Calculated ionisation energy, electron affinity and mean nearest-neighbour distance of films that contain cadmium

The values in this table are calculated ionisation energy, electron affinity and mean nearest-neighbour distance for 14 films that contain cadmium, obtained with LDA as implemented in GPAW.

| crystal | crystal structure | film | ionisation energy (eV) | electron affinity (eV) | mean nearest-neighbour distance (Å) |
|---|---|---|---|---|---|
| CdF2(110) | fluorite | 11.2 Å | 7.6 | 4.78 | 2.25 |
| Cd3Se2S(10-10) | – | 11 Å, S at the surface | 6.0 | 4.83 | 2.50 |
| ZnCd2SeS2(010) | Cm | 6.0 Å | 5.9 | 4.22 | 2.34 |
| Zn2CdSe3(11-20) | P3m1 | 4.0 Å | 5.9 | 3.80 | 2.37 |
| Cd2TeSe(11-20) | P3m1 | 6.6 Å | 5.8 | 4.11 | 2.60 |
| CdHgTeS(11-20) | P3m1 | 6.5 Å | 5.7 | 4.39 | 2.52 |
| Cd3Te2S(10-10) | – | 12 Å, S at the surface | 5.7 | 4.82 | 2.61 |
| Cd3Te2Se(11-20) | P3m1 | 4.5 Å | 5.6 | 3.73 | 2.62 |
| CdTe(10-10) | – | 12 Å, Te at the surface | 5.5 | 4.31 | 2.74 |
| ZnCdPF(11-20) | P-6m2 | 8.1 Å | 5.4 | 4.52 | 2.27 |
| CdS(001) | rock salt | 10.8 Å | 5.3 | 5.17 | 2.62 |
| CdSe(110) | rock salt | 4.0 Å | 5.3 | 4.62 | 2.56 |
| Cd3TeSe2(10-10) | – | 11 Å, Te at the surface | 5.2 | 4.53 | 2.60 |
| MgCdO2(001) | – | 8 Å, Cd at the surface | 3.3 | 3.07 | 2.09 |

CdS(001) has the largest electron affinity, 5.17 eV, while MgCdO2(001) has the smallest, 3.07 eV. No clear connection between the electron affinity and the mean nearest-neighbour distance appears in these data. Splitting the table gives a mean electron affinity of 4.69 eV for the 5 crystals that contain sulfur and 4.16 eV for all others.